For 13 crystals of space group P-6m2, the density of states near the Fermi level and net spin moment per atom were calculated with LDA using GPAW, and the results are collected in the following table. Structural relaxation had been carried out with PBEsol before the properties were calculated.

```
crystal   DOS within 0.2 eV of the Fermi level (states/eV per atom)  net moment per atom (μB)
Mn4HgPb                                                         1.0                       0.1
Co3Ag                                                           1.0                       1.2
Co6NiPt                                                         0.7                       1.3
VPd4Ge                                                          1.0                       0.3
TaVBe2P2                                                        0.8                       0.0
Co4GeSn                                                         1.4                       0.1
NiAgRh6                                                         1.8                       0.4
CoNiPd2                                                         1.3                       0.8
Fe2CoPd                                                         1.2                       1.8
NiAgIr6                                                         1.9                       0.1
MnZnTe2                                                         0.5                       1.2
HfTiN2                                                          0.8                       0.0
Fe2CoPt                                                         1.2                       1.7
```

The net spin moment per atom and the density of states near the Fermi level do not appear to be related in any consistent way for these crystals. For the 6 crystals that contain cobalt, the net spin moment per atom averages 1.1 μB. The remaining entries average 0.3 μB.